**Screening of crystals of space group P6_3/mmc: densities**

Listed below are the densities of 9 crystals of space group P6_3/mmc, as obtained from calculations at the LDA level with VASP 6.6.1. The mean atomic mass given in the table is not a calculated quantity. It follows directly from the chemical formula.

| crystal | density (g/cm³) | mean atomic mass (u) |
|---|---|---|
| Cd | 9.4 | 112.41 |
| KCl | 1.8 | 37.27 |
| CdS | 5.3 | 72.23 |
| GaSe | 5.2 | 74.35 |
| LiF | 2.5 | 12.97 |
| MgS | 2.3 | 28.18 |
| KF | 2.3 | 29.05 |
| NaF | 2.5 | 20.99 |
| In | 7.7 | 114.82 |

In the majority of cases, the crystals of higher mean atomic mass are also those of higher density. An exception is KCl. Its mean atomic mass (37.27 u) is higher than that of LiF (12.97 u), yet its density, 1.8 g/cm³, is lower than the 2.5 g/cm³ of LiF. Of the two, KCl is less dense even though its atoms are heavier. The reason is the volume per atom, 35.01 Å³ for KCl and 8.68 Å³ for LiF. Since LDA usually gives slightly smaller volumes than measured, the resulting densities are expected to be slightly too high.